## Table of computed gap between filled and empty levels and maximum atomic spin moment for point defects in crystals that contain aluminium

We report the gap between filled and empty levels and maximum atomic spin moment of 6 point defects in crystals that contain aluminium. Every value results from a calculation with HSE06@PBE in GPAW. The geometries stem from an earlier relaxation at the PBE level.

| crystal | crystal structure | defect | gap between filled and empty levels (eV) | max. spin moment of an atom (μB) |
|---|---|---|---|---|
| AlGa3O6 | R3 | 16.7% N | 2.042 | 0.28 |
| Al2S3 | P6_1 | As-doped, cell of 30 atoms | 1.485 | 0.25 |
| AlN | zinc blende | N interstitial, cell of 55 atoms | 2.391 | 0.24 |
| Ga3AlN4 | P-43m | Al vacancy, cell of 31 atoms | 0.917 | 0.23 |
| Al2GaP3 | Cm | Ga vacancy (site 2 of 2), cell of 23 atoms | 0.734 | 0.20 |
| Al3GaB2N6 | Cm | Al interstitial, cell of 37 atoms | 0.935 | 0.08 |

The largest maximum atomic spin moment belongs to AlGa3O6 with 16.7% N (0.28 μB) and the smallest maximum atomic spin moment to the Al interstitial in Al3GaB2N6 (0.08 μB). The gap between filled and empty levels and the maximum atomic spin moment follow a common trend: where the gap between filled and empty levels is larger, the maximum atomic spin moment is usually larger too. The N interstitial in AlN and AlGa3O6 with 16.7% N illustrate a departure: the gap between filled and empty levels is 2.391 eV for the N interstitial in AlN and 2.042 eV for AlGa3O6 with 16.7% N, but the maximum atomic spin moment of the N interstitial in AlN (0.24 μB) is smaller than that of AlGa3O6 with 16.7% N (0.28 μB). The Al vacancy in Ga3AlN4 and the Al interstitial in Al3GaB2N6 show that a similar gap between filled and empty levels (0.917 eV, 0.935 eV) does not imply a similar maximum atomic spin moment (0.23 μB, 0.08 μB).